Here we look at 15 films that contain gallium. For each one, PBE calculations in the unnamed code gave the minimum direct gap, mean nearest-neighbour distance and ionisation energy shown in the table.

<table>
<tr><th>crystal</th><th>crystal structure</th><th>film</th><th>minimum direct gap (eV)</th><th>mean nearest-neighbour distance (Å)</th><th>ionisation energy (eV)</th></tr>
<tr><td>Ga5Bi2Sb3(110)</td><td>–</td><td>11 Å, Bi at the surface</td><td>0.48</td><td>2.686</td><td>4.1</td></tr>
<tr><td>Al3Ga3Sb2As4(010)</td><td>Cm</td><td>18.8 Å</td><td>0.64</td><td>2.513</td><td>4.7</td></tr>
<tr><td>AlGaCu2O4(11-20)</td><td>P-3m1</td><td>4.4 Å</td><td>0.84</td><td>1.832</td><td>4.7</td></tr>
<tr><td>GaInSb2(11-20)</td><td>P3m1</td><td>9.1 Å</td><td>0.98</td><td>2.722</td><td>4.8</td></tr>
<tr><td>AlGa2In3As3P3(10-10)</td><td>P31m</td><td>18.5 Å</td><td>0.69</td><td>2.474</td><td>4.8</td></tr>
<tr><td>AlGaAsN(11-20)</td><td>P3m1</td><td>9.0 Å</td><td>0.27</td><td>2.028</td><td>4.8</td></tr>
<tr><td>GaInBAs3(11-20)</td><td>P3m1</td><td>5.9 Å</td><td>0.34</td><td>2.303</td><td>4.8</td></tr>
<tr><td>GaAs(110)</td><td>zinc blende</td><td>12.2 Å</td><td>0.87</td><td>2.471</td><td>4.9</td></tr>
<tr><td>GaInSbAs(11-20)</td><td>R3m</td><td>4.4 Å</td><td>1.45</td><td>2.560</td><td>5.0</td></tr>
<tr><td>AlGaInBSb4(010)</td><td>Cm</td><td>4.3 Å</td><td>1.16</td><td>2.455</td><td>5.1</td></tr>
<tr><td>Ga3SbAs2(11-20)</td><td>P3m1</td><td>4.2 Å</td><td>1.55</td><td>2.471</td><td>5.1</td></tr>
<tr><td>AlGaB2N4(010)</td><td>–</td><td>10 Å, Ga at the surface</td><td>1.65</td><td>1.664</td><td>5.1</td></tr>
<tr><td>Al2Ga3AsP4(11-20)</td><td>R3m</td><td>3.9 Å</td><td>2.07</td><td>2.320</td><td>5.7</td></tr>
<tr><td>AlGaIn2P4(11-20)</td><td>P3m1</td><td>4.0 Å</td><td>2.13</td><td>2.387</td><td>5.7</td></tr>
<tr><td>AgGaS2(110)</td><td>I-42d</td><td>8.2 Å</td><td>1.71</td><td>2.319</td><td>6.0</td></tr>
</table>

Where the ionisation energy is higher, the minimum direct gap is usually larger too. One pair that goes against it is AlGaAsN(11-20) (ionisation energy 4.8 eV, minimum direct gap 0.27 eV) and Al3Ga3Sb2As4(010) (ionisation energy 4.7 eV, minimum direct gap 0.64 eV). AlGaAsN(11-20) has the higher ionisation energy, yet its minimum direct gap is smaller. Among these crystals, AlGaAsN(11-20) has the smallest minimum direct gap (0.27 eV) and AlGaIn2P4(11-20) the largest (2.13 eV).